The following table holds 8 crystals of space group P4/mmm together with their minimum optical phonon frequency and elastic constant C33, all calculated by me with SevenNet-l3i5 in SevenNet.

```
crystal     min. optical phonon at Γ (cm⁻¹)  C33 (GPa)
TaNbN2                              −170.33      541.3
BaSr2Hf3O9                            19.62      326.9
LaAl2BiO6                           −128.75      323.5
ZnAlRe2                               53.58      311.2
SrAl2PbO6                            −87.38      234.3
MnFeCo6                               88.34      231.5
Mn3Co2Ni                              38.74      129.2
MnCrSe2                               62.58       87.5
```

The minimum optical phonon frequency ranges from −170.33 cm⁻¹ for TaNbN2 up to 88.34 cm⁻¹ for MnFeCo6. Crystals with a higher elastic constant C33 mostly have a lower minimum optical phonon frequency. I note an exception in BaSr2Hf3O9 and LaAl2BiO6: BaSr2Hf3O9 has the higher elastic constant C33 (326.9 GPa, against 323.5 GPa for LaAl2BiO6), while its minimum optical phonon frequency of 19.62 cm⁻¹ is higher than the −128.75 cm⁻¹ of LaAl2BiO6. Averaged over the 3 crystals that contain manganese, the minimum optical phonon frequency is 63.22 cm⁻¹. The remaining crystals average −62.65 cm⁻¹.

In the table I list one phonon frequency as negative. That is how an imaginary frequency is written, and it means the structure is not stable in this form.